# Density of states near the Fermi level and volume per atom computed for crystals that contain silicon

For 11 crystals that contain silicon, the density of states near the Fermi level and volume per atom were calculated at the BEEF-vdW level using VASP. The results are collected in the following table. The mean atomic mass follows from the formula alone and is not computed.

\begin{tabular}{lrrrr}
\hline
crystal & structure & DOS within 0.2 eV of the Fermi level (states/eV per atom) & volume per atom (Å³) & mean atomic mass (u) \\
\hline
Ni5SiAs & P4/mmm & 0.60 & 12.1 & 56.6 \\
NbSiC2 & P6\_3mc & 0.46 & 12.4 & 36.3 \\
CoPtSi2 & Pmc2\_1 & 0.26 & 13.5 & 77.5 \\
TiWSi4 & F222 & 0.33 & 13.8 & 57.3 \\
TiTaSi4 & F222 & 0.27 & 14.3 & 56.9 \\
TiNb2Si6 & C222 & 0.26 & 14.5 & 44.7 \\
ZrNiSi2 & Pmn2\_1 & 0.30 & 14.5 & 51.5 \\
TiWSi2Ge2 & F222 & 0.43 & 14.8 & 72.2 \\
PdPtSi2 & Pmc2\_1 & 0.29 & 15.4 & 89.4 \\
TaMoSi & P-62m & 0.36 & 15.4 & 101.7 \\
SiTe2 & CdI2 type & 0.47 & 29.4 & 94.4 \\
\hline
\end{tabular}

The volume per atom is largest for SiTe2 and smallest for Ni5SiAs, at 29.4 Å³ and 12.1 Å³ respectively. Crystals with a larger volume per atom tend to have a higher mean atomic mass as well.

Compare TiNb2Si6 and CoPtSi2: the volume per atom is 14.5 Å³ for TiNb2Si6 and 13.5 Å³ for CoPtSi2, so TiNb2Si6 has the larger volume per atom. Its mean atomic mass, however, is lower: 44.7 u against 77.5 u. Another counterexample follows from the values for ZrNiSi2 and TiWSi4. The volume per atom is 14.5 Å³ for ZrNiSi2 and 13.8 Å³ for TiWSi4, and the mean atomic mass is 51.5 u for ZrNiSi2 and 57.3 u for TiWSi4, so ZrNiSi2 has the larger volume per atom but its mean atomic mass is lower.